Calculations with PBEsol in the unnamed plane-wave code gave the volume per atom, formation energy and net spin moment per atom of 9 crystals of space group R3m. The table shows the results. The mean atomic mass comes from the chemical formula, not from the calculations.

| crystal | mean atomic mass (u) | volume per atom (Å³) | formation energy (eV/atom) | net moment per atom (μB) |
|---|---|---|---|---|
| SmYO2F2 | 51.54 | 13.391 | −3.732 | 0.83 |
| CrAgS2 | 56.00 | 17.432 | −0.482 | 0.75 |
| LaTbFeCo3 | 88.41 | 14.880 | −0.117 | 1.57 |
| Nb2Co7WMo3 | 82.31 | 12.593 | −0.114 | 0.13 |
| LaTbFe3Co | 87.38 | 15.303 | −0.025 | 2.02 |
| Fe2CoNi2 | 57.60 | 10.706 | 0.028 | 1.57 |
| CoNi2Cu2 | 60.68 | 10.712 | 0.038 | 0.44 |
| Ni3Ag4Rh | 88.81 | 13.966 | 0.238 | 0.20 |
| Ni3Ag4Ir | 99.97 | 14.016 | 0.264 | 0.17 |

In most cases, a higher formation energy comes with a higher mean atomic mass. Fe2CoNi2 and LaTbFeCo3 go against this trend. Fe2CoNi2 has the higher formation energy of the two, 0.028 eV/atom against −0.117 eV/atom. Yet its mean atomic mass is lower: 57.60 u against 88.41 u. Of all crystals here, Ni3Ag4Ir has the highest formation energy, with 0.264 eV/atom. At the other end is SmYO2F2, with −3.732 eV/atom.